Computed elastic constant C12, mean nearest-neighbour distance and elastic constant C44 of crystals with the zinc-blende structure

I ran PET-OMat-S calculations in UPET for 8 crystals with the zinc-blende structure, and the table gives the resulting elastic constant C12, mean nearest-neighbour distance and elastic constant C44.

```
crystal,C12 (GPa),mean nearest-neighbour distance (Å),C44 (GPa)
BeS,61.4,2.1120,80.50
ZnO,113.7,2.0042,63.38
AlAs,48.5,2.4825,51.27
BeTe,36.4,2.4539,48.66
CdS,46.5,2.5705,26.53
MgTe,26.9,2.8203,13.01
CaTe,23.0,3.0805,4.85
NaI,10.2,3.1032,2.88
```

There is a general tendency for the elastic constant C44 to be lower in crystals whose mean nearest-neighbour distance is larger, with some departures. One departure from the trend: BeS has a larger mean nearest-neighbour distance than ZnO (2.1120 Å versus 2.0042 Å), while its elastic constant C44 is higher (80.50 GPa versus 63.38 GPa). Going down the group in the series BeTe 2.4539 Å, MgTe 2.8203 Å, CaTe 3.0805 Å, the mean nearest-neighbour distance increases at every step. The largest mean nearest-neighbour distance in the table belongs to NaI (3.1032 Å), and the smallest to ZnO (2.0042 Å).